# A look at maximum zone-centre phonon frequency without LO shift, elastic constant C12 and formation energy in crystals that contain niobium

Calculations with PBE, run in the unnamed plane-wave code, supplied the maximum zone-centre phonon frequency without LO shift, elastic constant C12 and formation energy of the 13 crystals that contain niobium collected in the table below. The mean atomic mass listed in the table is not a result of the calculations. It follows directly from the chemical formula.

| crystal | max. phonon at Γ, no LO shift (cm⁻¹) | C12 (GPa) | formation energy (eV/atom) | mean atomic mass (u) |
|---|---|---|---|---|
| NbNiMo2 (Heusler) | 224 | 199 | 0.2121 | 85.9 |
| NbZn3 (Cu3Au type) | 235 | 87 | -0.1582 | 72.3 |
| NbAlCo2 (P4/mmm) | 336 | 131 | -0.3547 | 59.4 |
| ZrHfNbN3 (P3m1) | 524 | 150 | -1.4522 | 67.4 |
| Nb2CrWN2 (P4mm) | 573 | 225 | -0.7534 | 74.9 |
| NbMoN2 (P3m1) | 597 | 185 | -0.7159 | 54.2 |
| TiNb3N4 (P-6m2) | 605 | 191 | -1.2025 | 47.8 |
| Nb4PC2S (P-6m2) | 615 | 101 | -0.8546 | 57.3 |
| TiNbInC (P-6m2) | 622 | 96 | -0.6217 | 66.9 |
| Sr2TiNbO6 (P4/mmm) | 635 | 90 | -3.0001 | 41.2 |
| Nb3CN2 (P-6m2) | 653 | 196 | -0.8570 | 53.1 |
| Nb5C2N3 (R-3m) | 657 | 190 | -0.8470 | 53.1 |
| KScNb2O6 (P4/mmm) | 755 | 109 | -2.4481 | 36.6 |

NbZn3 has the lowest elastic constant C12 in the table (87 GPa), and Nb2CrWN2 the highest (225 GPa). In this set of crystals, the elastic constant C12 does not appear to depend in any clear way on the mean atomic mass. Taken as a group, the 6 crystals that contain nitrogen reach an average elastic constant C12 of 190 GPa, whereas the rest average 116 GPa.